For 7 crystals of space group Pm, the density, lattice parameter a and reflectance at 589 nm were calculated with rev-vdW-DF2, using VASP, and the results are collected in the following table.

```
crystal      density (g/cm³)  a (Å)  reflectance at 589 nm (%)
Mg2ZnGe3O6             4.420   4.68                      25.10
Mg2ZnSn3O6             4.870   4.96                      27.52
TiSn3Se7S              5.532   6.63                      37.37
SbAs3Te4Se2            6.090   7.02                      75.61
Sc3SbTe4Se2            5.443   7.08                      46.41
Ga3SbTe4Se2            5.883   7.08                      49.74
Bi3SbTe4Se2            7.268   7.46                      70.25
```

A higher reflectance at 589 nm is, for the most part, accompanied by a higher density. SbAs3Te4Se2 departs from this trend. Its reflectance at 589 nm is higher than that of Bi3SbTe4Se2 (75.61 % against 70.25 %), yet its density is lower (6.090 g/cm³ against 7.268 g/cm³). A mean reflectance at 589 nm of 60.50 % is found for the 4 crystals that contain tellurium, as against 30.00 % for the rest of the table. The reflectance at 589 nm is highest for SbAs3Te4Se2, at 75.61 %, and lowest for Mg2ZnGe3O6, at 25.10 %.